# Films with (010) faces and their calculated mean nearest-neighbour distance and surface energy

For 11 films with (010) faces, the mean nearest-neighbour distance and surface energy were calculated with MACE-MPA-0, using MACE 0.3.16. The results are given in the table below.

| crystal | crystal structure | film | mean nearest-neighbour distance (Å) | surface energy (J/m²) |
|---|---|---|---|---|
| SiO2(010) | Cc | 13.1 Å | 1.5947 | 1.686 |
| Al2O3(010) | Pnnm | 9.7 Å | 1.7199 | 1.607 |
| FeB4(010) | Pnnm | 10.5 Å | 1.7353 | 3.067 |
| NiWO4(010) | P2/c | 5.6 Å | 1.8411 | 1.044 |
| ZrHfO4(010) | Cmmm | 13.8 Å | 2.0398 | 0.770 |
| ZrMo2N3(010) | Cmc2_1 | 7.5 Å | 2.1610 | 1.522 |
| AlGa2As3(010) | Imm2 | 6.1 Å | 2.4554 | 0.553 |
| CoNiCuSn(010) | P2_1/m | 4.3 Å | 2.4852 | 1.065 |
| Cu5Pt(010) | C2/m | 11.8 Å | 2.5591 | 1.405 |
| Ga(010) | Cmce | 15.3 Å | 2.5828 | 0.602 |
| BaAl2Si2(010) | Pnma | 6.4 Å | 2.6331 | 0.763 |

The mean nearest-neighbour distance is largest for BaAl2Si2(010), at 2.6331 Å, and smallest for SiO2(010), at 1.5947 Å. The mean nearest-neighbour distance broadly runs against the surface energy: where the surface energy is higher, the mean nearest-neighbour distance is mostly smaller. The tendency does not hold for every pair. For Cu5Pt(010), the surface energy is higher than for ZrHfO4(010) (1.405 J/m² and 0.770 J/m²), but the mean nearest-neighbour distance is larger (2.5591 Å and 2.0398 Å). Similarly, ZrMo2N3(010) and NiWO4(010) do not conform. The surface energy of ZrMo2N3(010), 1.522 J/m², is higher than the 1.044 J/m² of NiWO4(010). Even so, the mean nearest-neighbour distance of ZrMo2N3(010) (2.1610 Å) is larger than that of NiWO4(010) (1.8411 Å). For ZrHfO4(010) and BaAl2Si2(010), the surface energy is nearly equal (0.770 J/m² and 0.763 J/m²), while the mean nearest-neighbour distance differs markedly (2.0398 Å and 2.6331 Å).